Band gap and effective electron mass across crystals that contain cadmium

For 9 crystals that contain cadmium, the band gap and effective electron mass were calculated with r2SCAN+rVV10, using VASP 6.6.1. The results are collected in the table that follows. The atomic positions and cell shapes come from a prior relaxation at the r2SCAN level. Unlike the other columns, the mean atomic mass was not calculated but derived from each formula.

```
crystal	structure	mean atomic mass (u)	band gap (eV)	electron mass (mₑ)
Mg2ZnCdO4	P4/mmm	36.30	0.814	0.23
InCdBr3	Pnma	93.39	2.425	0.70
NaCdSb	P4/nmm	85.72	0.428	0.20
Cd5TeSe2S2	I-4m2	91.17	0.873	0.10
Mg3Zn3Cd2O8	Cm	38.87	1.002	0.26
GaInCdS4	P222	60.74	1.955	0.21
Cd4Te3Se	P3m1	113.93	0.775	0.09
MgCdMo2O8	P2	38.05	2.748	1.77
ZnCd5SeS5	P2	72.23	1.476	0.14
```

The largest band gap in the table belongs to MgCdMo2O8 (2.748 eV), the smallest to NaCdSb (0.428 eV). Read row by row, the table suggests that the band gap mostly follows the effective electron mass upward. One departure from the rule concerns Mg2ZnCdO4 and ZnCd5SeS5. Although Mg2ZnCdO4 has the larger effective electron mass (0.23 mₑ, compared with 0.14 mₑ), its band gap of 0.814 eV is smaller than the 1.476 eV of ZnCd5SeS5. A further departure from the trend concerns NaCdSb and Cd5TeSe2S2. Although the effective electron mass of NaCdSb is larger, at 0.20 mₑ compared with 0.10 mₑ, its band gap is smaller, with 0.428 eV against 0.873 eV for Cd5TeSe2S2.